# Table of mean nearest-neighbour distance and formation energy for crystals of three elements

The values in this table are mean nearest-neighbour distance and formation energy for 10 crystals of three elements, calculated in UPET 0.3.1 at the PET-MAD-S 1.6 level. Unlike the other columns, the mean atomic mass does not depend on the calculations. It is given by the formula.

| crystal | structure | mean nearest-neighbour distance (Å) | mean atomic mass (u) | formation energy (eV/atom) |
|---|---|---|---|---|
| Cs2HgTe2 | Pbam | 3.131 | 144.32 | -0.9588 |
| LiIn2Cd | F-43m | 3.073 | 87.25 | -0.1261 |
| CsCdBr3 | P6_3/mmc | 3.003 | 97.01 | -1.6204 |
| ScZnAu | P6_3/mmc | 2.709 | 102.44 | -0.6784 |
| Mg2SeS | C2/c | 2.627 | 39.91 | -1.5784 |
| Zn4TeSe3 | P-43m | 2.489 | 78.25 | -0.7868 |
| Ga3AlAs4 | Cm | 2.455 | 66.98 | -0.4738 |
| Si5Ge6Pb | Cm | 2.423 | 65.28 | 0.0881 |
| NaHgH3 | cubic perovskite | 2.141 | 45.32 | 0.1555 |
| In2Au2C3 | R3m | 2.108 | 94.23 | 1.3121 |

The formation energy is highest for In2Au2C3, with 1.3121 eV/atom, and lowest for CsCdBr3, with -1.6204 eV/atom. Crystals with a higher formation energy tend to have a smaller mean nearest-neighbour distance, though this is a tendency rather than a strict rule.

An example that does not fit is LiIn2Cd against Mg2SeS: -0.1261 eV/atom against -1.5784 eV/atom in formation energy, but 3.073 Å against 2.627 Å in mean nearest-neighbour distance, so the mean nearest-neighbour distance of LiIn2Cd is larger. Another exception shows up when Cs2HgTe2 is compared with CsCdBr3. The formation energy of Cs2HgTe2 is higher, -0.9588 eV/atom against -1.6204 eV/atom, yet its mean nearest-neighbour distance is larger: 3.131 Å for Cs2HgTe2 and 3.003 Å for CsCdBr3.